The 11 crystals of space group Amm2 in the following table were each treated with MACE-MPA-0 in MACE 0.3.16, and the table shows the calculated density, mean nearest-neighbour distance, Young's modulus and bulk modulus.

```
crystal,density (g/cm³),mean nearest-neighbour distance (Å),Young's modulus (GPa),bulk modulus (GPa)
MnAl2Re3,13.347,2.57,283,225.48
Ag3Au3Sn2,12.206,2.95,35,75.82
Hf2Co3Si3Ge,9.042,2.44,150,163.08
TaMoSi2Ge2,8.940,2.67,315,181.91
IrWO5,7.909,1.92,147,159.38
ZrSiPb2O6,7.395,1.92,92,80.63
Al3CoRhRu,7.329,2.53,298,194.40
Co5NiSi3,7.239,2.28,191,206.21
TaSbO5,6.377,1.95,206,182.64
GaIn3Sb2P2,5.031,2.60,56,50.16
KScSn2O6,5.004,2.11,155,117.96
```

Crystals with a higher bulk modulus tend to have a higher Young's modulus as well, although the trend is not perfect. Co5NiSi3 and TaMoSi2Ge2 go against this tendency. The bulk modulus is higher for Co5NiSi3 (206.21 GPa) than for TaMoSi2Ge2 (181.91 GPa), whereas the Young's modulus of Co5NiSi3, 191 GPa, is lower than that of TaMoSi2Ge2, 315 GPa. The bulk modulus ranges from 50.16 GPa for GaIn3Sb2P2 to 225.48 GPa for MnAl2Re3. Averaged over the 3 crystals that contain cobalt, the bulk modulus is 187.90 GPa. The remaining crystals average 134.25 GPa.

Calculations of this kind do not tell us whether all of these crystals can actually be made, and some of them exist only on paper.